Below are the bulk modulus, Young's modulus and volume per atom of 7 crystals of space group P1. They were calculated with PET-MAD-S 1.6. The program was UPET 0.3.1. Whether each of these crystals can be made is not shown by these calculations. Some have so far existed only on paper.

<table>
<tr><th>crystal</th><th>bulk modulus (GPa)</th><th>Young's modulus (GPa)</th><th>volume per atom (Å³)</th></tr>
<tr><td>Al2GaIn3As4P2</td><td>63.95</td><td>88.1</td><td>24.596</td></tr>
<tr><td>TaNbGeSe</td><td>160.30</td><td>239.0</td><td>17.539</td></tr>
<tr><td>Al2Ga3InAs2N4</td><td>131.35</td><td>181.3</td><td>14.774</td></tr>
<tr><td>TaNbN</td><td>230.33</td><td>260.2</td><td>13.416</td></tr>
<tr><td>Si10Ge5Pb</td><td>75.71</td><td>113.1</td><td>21.995</td></tr>
<tr><td>In8SbAs4PN2</td><td>63.79</td><td>68.6</td><td>25.107</td></tr>
<tr><td>AlGa2In2As5</td><td>60.63</td><td>86.0</td><td>24.922</td></tr>
</table>

In most cases, the crystal with the larger volume per atom has the lower Young's modulus. TaNbGeSe and Al2Ga3InAs2N4 form an exception. TaNbGeSe has the larger volume per atom of the two, with 17.539 Å³ against 14.774 Å³. Its Young's modulus, however, is higher, with 239.0 GPa against 181.3 GPa. Of the crystals in the table, 4 contain indium. For these, the volume per atom averages 22.350 Å³. For the rest, it averages 17.650 Å³. The volume per atom ranges from 13.416 Å³ for TaNbN to 25.107 Å³ for In8SbAs4PN2.